Calculated estimated Vickers hardness, Poisson's ratio and volume per atom of crystals of space group P-43m

For 12 crystals of space group P-43m, the estimated Vickers hardness, Poisson's ratio and volume per atom are given in the following table. The values were obtained from calculations with SevenNet-l3i5 in SevenNet 0.13.0.

```
crystal   estimated Vickers hardness (GPa)  Poisson's ratio  volume per atom (Å³)
Al4P3N                                   5             0.35                 17.71
Ga4P3N                                   5             0.34                 18.14
GaIn3Sb4                                 2             0.33                 34.89
AlIn3N4                                  9             0.32                 14.55
Al3BP4                                   7             0.31                 17.74
In4P3N                                   4             0.30                 23.05
Ga3InN4                                 12             0.29                 12.77
In4As3P                                  4             0.29                 28.85
B4PN3                                   30             0.27                  7.05
Ga3InSb4                                 2             0.26                 31.32
Si4GeC3                                 11             0.22                 12.87
B4P3N                                   19             0.19                 10.18
```

As a rule, crystals with a larger volume per atom are seen to have a lower estimated Vickers hardness, although there are exceptions. The trend does not hold everywhere. Compared with Al4P3N, Al3BP4 has a larger volume per atom (17.74 Å³ against 17.71 Å³), but its estimated Vickers hardness is higher (7 GPa against 5 GPa). For the 3 crystals that contain boron, the estimated Vickers hardness averages 19 GPa. The remaining crystals average 6 GPa.